Table of lattice parameter a, formation energy and density for crystals of space group P3m1 that contain platinum

Below are the lattice parameter a, formation energy and density of 10 crystals of space group P3m1 that contain platinum. They were calculated, not measured. The method was LDA, and the program was the unnamed code. The mean atomic mass was taken from the formula. The calculations do not affect it. LDA usually gives volumes slightly smaller than measured. Densities are therefore slightly too high. The results do not establish that all of these crystals can be made. Several may exist only on paper.

```
crystal,mean atomic mass (u),a (Å),formation energy (eV/atom),density (g/cm³)
Pt7Si2Ge2,142.5,3.913,-0.45,15.1
Pt2TeSe2S,118.0,3.566,-0.02,9.7
Pt4TeSe4S3,110.0,3.526,-0.02,9.4
Pt2Se3S,109.9,3.696,-0.45,9.8
CoPt2W2Si4,103.2,3.790,-0.07,11.2
Pt2Mo2TeSe4S3,93.5,3.319,-0.37,8.1
Fe3NiPdPt,88.0,4.090,0.03,11.9
Fe3NiPtRu,87.1,4.023,0.10,12.3
Fe3CoNiPt,80.0,3.974,-0.01,11.8
MnFe3NiPt,79.4,3.977,0.06,11.6
```

Sorted by lattice parameter a, the table starts with Pt2Mo2TeSe4S3 at 3.319 Å. It ends with Fe3NiPdPt at 4.090 Å. In most pairs of crystals, the one with the higher density also has the larger lattice parameter a. Compare Pt7Si2Ge2 with Fe3NiPdPt. Pt7Si2Ge2 has the higher density of the two, 15.1 g/cm³ against 11.9 g/cm³. Its lattice parameter a is still smaller, 3.913 Å against 4.090 Å. This pair is an exception. Taken together, the 3 crystals that contain tellurium average 3.470 Å in lattice parameter a. The remaining crystals average 3.923 Å.